Computed density of states near the Fermi level and defect formation energy for zinc vacancies

Here are the density of states near the Fermi level and defect formation energy of 6 zinc vacancies. None of these values is taken from experiment: each comes from my own PBE calculation in Quantum ESPRESSO 7.5.

| crystal | crystal structure | defect | DOS within 0.4 eV of the Fermi level (states/eV per atom) | defect formation energy (eV) |
|---|---|---|---|---|
| ZnAu | CsCl type | Zn vacancy, cell of 31 atoms | 0.3 | 0.1 |
| Zn5Cd | P-6m2 | Zn vacancy (site 2 of 3), cell of 23 atoms | 0.3 | 0.2 |
| CaZn2BiAs | P3m1 | Zn vacancy (4-fold site), cell of 29 atoms | 0.2 | 0.2 |
| MnZn3 | P4/mmm | Zn vacancy (site 2 of 2), cell of 31 atoms | 0.5 | 1.0 |
| Ti2Zn | I4/mmm | Zn vacancy, cell of 26 atoms | 0.9 | 1.6 |
| Ta4Zn5 | I4/mmm | Zn vacancy (14-fold site), cell of 26 atoms | 0.6 | 1.7 |

Crystals with a higher density of states near the Fermi level mostly have a higher defect formation energy as well. I note an exception in the Zn vacancy in ZnAu and the Zn vacancy in CaZn2BiAs: the Zn vacancy in ZnAu has the higher density of states near the Fermi level (0.3 states/eV per atom, against 0.2 states/eV per atom for the Zn vacancy in CaZn2BiAs), while its defect formation energy of 0.1 eV is lower than the 0.2 eV of the Zn vacancy in CaZn2BiAs. The density of states near the Fermi level ranges from 0.2 states/eV per atom for the Zn vacancy in CaZn2BiAs up to 0.9 states/eV per atom for the Zn vacancy in Ti2Zn.